Calculated minimum optical phonon frequency, band gap and effective electron mass of crystals of space group I4/mmm

The following table holds calculated values. It gives the minimum optical phonon frequency, band gap and effective electron mass for 13 crystals of space group I4/mmm. The calculations used PBE in VASP.

| crystal | min. optical phonon at Γ (cm⁻¹) | band gap (eV) | electron mass (mₑ) |
|---|---|---|---|
| SrLi2Ta2O7 | 68 | 2.19 | 0.431 |
| Sc2SO2 | -91 | 1.74 | 4.746 |
| Mg5Zn2O7 | 88 | 2.35 | 0.299 |
| BaO2 | 132 | 2.34 | 0.588 |
| Mg4ZnO5 | 131 | 2.59 | 0.338 |
| BaS2 | 83 | 1.58 | 0.537 |
| Li5Br4Cl | -82 | 5.07 | 0.373 |
| CsRb3I2Br2 | 26 | 3.83 | 0.379 |
| CsRb3H2Br2 | -57 | 2.78 | 0.552 |
| Ta2O5 | -174 | 1.66 | 0.405 |
| CsRb3Br2Cl2 | 32 | 4.44 | 0.411 |
| K5Br4Cl | 25 | 4.36 | 0.402 |
| Ca4Bi2O | 34 | 0.82 | 0.216 |

Among these crystals, the effective electron mass is largest for Sc2SO2 (4.746 mₑ). It is smallest for Ca4Bi2O (0.216 mₑ). The effective electron mass does not follow the minimum optical phonon frequency in any clear way here.

With PBE, calculated band gaps usually fall below the measured values. A negative number in the phonon table does not describe a real vibration. It stands for an imaginary frequency. An imaginary frequency indicates that this form of the structure is not stable.